# Calculated formation energy and band gap for crystals that contain magnesium

We calculated the formation energy and band gap of 19 crystals that contain magnesium with PBEsol. The runs were done in Quantum ESPRESSO. The table below collects the results. The calculations do not produce the mean atomic mass. We obtain it from the formula of each crystal. Calculations with PBEsol typically underestimate band gaps relative to measurement.

```
crystal           structure  formation energy (eV/atom)  band gap (eV)  mean atomic mass (u)
LiMgN          half-Heusler                       −0.72            2.4                    15
Li3Mg2AgC4O12            P1                       −1.84            3.0                    19
NaMgF3                 Pnma                       −3.24            6.9                    21
Mg3AlGaO6               R3m                       −2.52            3.0                    24
MgAl4                   P-1                        0.01            0.0                    26
MgMn2O4                Fddd                       −2.03            0.9                    28
MgNb2O6                P2/c                       −2.73            0.6                    34
LiMg2Cd3O8              R3m                       −1.11            0.0                    37
Mg3HgO4                  Cm                       −2.03            0.6                    42
Mg2CdPbF8            I4/mmm                       −2.76            3.7                    43
LaMg2TaO6              C2/m                       −2.89            3.1                    46
MgZn4Cd3O8             R-3m                       −1.37            0.2                    47
Mg2ZnCd5O8               Cm                       −1.47            0.4                    50
Mg2NbBiN4             I-4m2                       −0.47            0.0                    51
La4MgZnO8              Cmmm                       −3.03            1.4                    55
MgGeAs2                P3m1                       −0.10            0.0                    62
MgAgPdSn              F-43m                       −0.43            0.0                    89
MgZn3Hg2Se6              Cm                       −0.57            0.3                    91
Mg3Au8Pd              P-4m2                       −0.24            0.0                   146
```

We observe an inverse trend between the formation energy and the band gap. Exceptions may occur. Compare Li3Mg2AgC4O12 with MgNb2O6. The formation energy is higher for Li3Mg2AgC4O12 (−1.84 eV/atom against −2.73 eV/atom). The band gap is larger for Li3Mg2AgC4O12 (3.0 eV against 0.6 eV). MgAl4 has the highest formation energy in the table, at 0.01 eV/atom. NaMgF3 has the lowest, at −3.24 eV/atom.